For 14 crystals of space group P4/mmm that contain oxygen, the mean nearest-neighbour distance and density were calculated with MACE-MPA-0 using MACE. The results are given in the table. Unlike the other columns, the mean atomic mass was derived from the formula.

| crystal | mean nearest-neighbour distance (Å) | mean atomic mass (u) | density (g/cm³) |
|---|---|---|---|
| BaHfTi2O6 | 2.0932 | 50.75 | 6.9 |
| LaNbSn2O6 | 2.2498 | 56.52 | 5.7 |
| RbK2AuO | 2.8833 | 75.33 | 4.0 |
| La2CdSiO6 | 2.0642 | 51.43 | 6.7 |
| Ba2Ca2Cu3HgO8 | 2.1316 | 54.63 | 5.9 |
| Sc2BiIO4 | 2.2150 | 61.22 | 5.3 |
| La3Al2BiO9 | 2.0932 | 54.91 | 7.0 |
| CaZr2PbO6 | 2.2545 | 52.57 | 6.0 |
| LiMg6GaO8 | 2.0422 | 21.91 | 3.8 |
| Ba4SrSn5O15 | 2.2512 | 58.82 | 6.7 |
| Ba3Ti2TaO9 | 2.1720 | 55.51 | 6.8 |
| La2YTi3O9 | 2.1218 | 43.62 | 5.9 |
| Ba2GaSbO6 | 2.1693 | 56.21 | 6.7 |
| K2NbSbO6 | 2.1808 | 38.89 | 4.9 |

The mean nearest-neighbour distance ranges from 2.0422 Å for LiMg6GaO8 to 2.8833 Å for RbK2AuO. Crystals with a larger mean nearest-neighbour distance tend to have a higher mean atomic mass, although not without exception.

An exception is K2NbSbO6: its mean nearest-neighbour distance is larger than that of La3Al2BiO9 (2.1808 Å against 2.0932 Å), yet its mean atomic mass is lower (38.89 u against 54.91 u). Likewise, the mean nearest-neighbour distance of CaZr2PbO6 (2.2545 Å) is larger than that of Ba2GaSbO6 (2.1693 Å), while the mean atomic mass of CaZr2PbO6 (52.57 u) is lower than that of Ba2GaSbO6 (56.21 u).